Below are linear thermal expansion coefficient at 300 K, elastic constant C33, minimum optical phonon frequency and Young's modulus for 12 crystals of three elements. Every value is a calculated result. The calculations used PET-OMAD-S and were run in UPET 0.3.1.

| crystal | linear thermal expansion at 300 K (×10⁻⁶/K) | C33 (GPa) | min. optical phonon at Γ (cm⁻¹) | Young's modulus (GPa) |
|---|---|---|---|---|
| KSnBi (P6_3mc) | 20.9 | 28.83 | 27 | 27.90 |
| InCuTe2 (I-42d) | 7.6 | 63.31 | 46 | 48.50 |
| Ga2HgSe4 (I-4) | 9.9 | 53.34 | 48 | 49.10 |
| SiGe2Pb (P-4m2) | 7.4 | 79.63 | 50 | 63.83 |
| AlIn3As4 (I-42m) | 4.4 | 78.73 | 52 | 68.57 |
| Ga2SbP (P3m1) | 6.4 | 136.22 | 52 | 80.48 |
| NaSbO3 (R-3) | 15.1 | 85.40 | 145 | 91.37 |
| InBP2 (P3m1) | 4.7 | 243.63 | 95 | 115.65 |
| PbAs2O6 (P-31m) | 7.7 | 137.54 | 81 | 141.39 |
| YCuO2 (R-3m) | 2.7 | 285.26 | 139 | 142.00 |
| InBO3 (R-3c) | 4.5 | 185.85 | 155 | 192.61 |
| B2PN (P3m1) | 4.4 | 618.38 | 266 | 386.87 |

In this table, a higher elastic constant C33 tends to go with a smaller linear thermal expansion coefficient at 300 K. The tendency has exceptions. Compare PbAs2O6 with AlIn3As4. The elastic constant C33 is 137.54 GPa for PbAs2O6 and 78.73 GPa for AlIn3As4, so it is higher for PbAs2O6. The linear thermal expansion coefficient at 300 K is 7.7 ×10⁻⁶/K for PbAs2O6 and 4.4 ×10⁻⁶/K for AlIn3As4, which is larger for PbAs2O6. The mean linear thermal expansion coefficient at 300 K is 4.5 ×10⁻⁶/K for the 3 crystals that contain boron and 9.1 ×10⁻⁶/K for all others.